The table below lists the mean nearest-neighbour distance and density of 8 crystals of space group R3m, calculated with PET-MAD-S 1.6 in UPET. No calculation is behind the mean atomic mass. It is fixed by the formula.

| crystal | mean nearest-neighbour distance (Å) | mean atomic mass (u) | density (g/cm³) |
|---|---|---|---|
| Cd4Hg3Te6Se | 2.801 | 135 | 6.53 |
| GaAuTe2 | 2.656 | 130 | 7.04 |
| Si9GeSn6 | 2.459 | 65 | 4.22 |
| CdGeAsP | 2.392 | 73 | 4.92 |
| AlGa3InP5 | 2.376 | 51 | 3.93 |
| LuCuPF | 2.269 | 72 | 7.91 |
| BaAsH | 1.989 | 71 | 4.54 |
| SiGeSn2O8 | 1.699 | 39 | 2.78 |

- As a general tendency, a higher mean atomic mass goes with a larger mean nearest-neighbour distance in this table.
- Against the tendency, LuCuPF shows a higher mean atomic mass than Si9GeSn6 (72 u vs. 65 u), while its mean nearest-neighbour distance is smaller (2.269 Å vs. 2.459 Å).
- At the top of the mean nearest-neighbour distance range sits Cd4Hg3Te6Se with 2.801 Å. At the bottom is SiGeSn2O8 with 1.699 Å.

These results say nothing about whether each crystal can be made. Several of the candidates exist only on paper.